**Computed mean nearest-neighbour distance and longitudinal speed of sound for crystals that contain lead**

For 10 crystals that contain lead, the table gives the mean nearest-neighbour distance and longitudinal speed of sound as vdW-DF-C09 calculations in SIESTA 5.4.2 yield them. Unlike the other columns, the mean atomic mass needs no calculation, since the formula fixes it.

| crystal | mean nearest-neighbour distance (Å) | mean atomic mass (u) | longitudinal speed of sound (km/s) |
|---|---|---|---|
| PdPb2 (I4/mmm) | 2.966 | 173.6 | 2.558 |
| Ba3Al2Pb2 (Immm) | 3.092 | 125.8 | 3.172 |
| GePb3C2 (Imm2) | 2.406 | 119.7 | 3.397 |
| CdPbSeS (R3m) | 2.827 | 107.7 | 3.638 |
| Ag2PbS2 (P-3m1) | 2.693 | 97.4 | 3.650 |
| TaPb2BiO6 (Pmna) | 2.163 | 90.0 | 4.306 |
| BaPbO3 (cubic perovskite) | 2.343 | 78.5 | 4.945 |
| HfTiPb2O6 (P4/mmm) | 2.140 | 73.7 | 5.817 |
| Sr2PbO4 (I4/mmm) | 2.204 | 63.8 | 5.199 |
| PbTiO3 (cubic perovskite) | 2.131 | 60.6 | 6.360 |

On the whole, the mean atomic mass falls as the longitudinal speed of sound rises: where the longitudinal speed of sound is higher, the mean atomic mass is mostly lower. HfTiPb2O6 and Sr2PbO4 run against this trend: HfTiPb2O6 has the higher longitudinal speed of sound (5.817 km/s against 5.199 km/s), yet its mean atomic mass is higher, 73.7 u against 63.8 u. Of all entries, PbTiO3 shows the highest longitudinal speed of sound (6.360 km/s), while PdPb2 shows the lowest (2.558 km/s).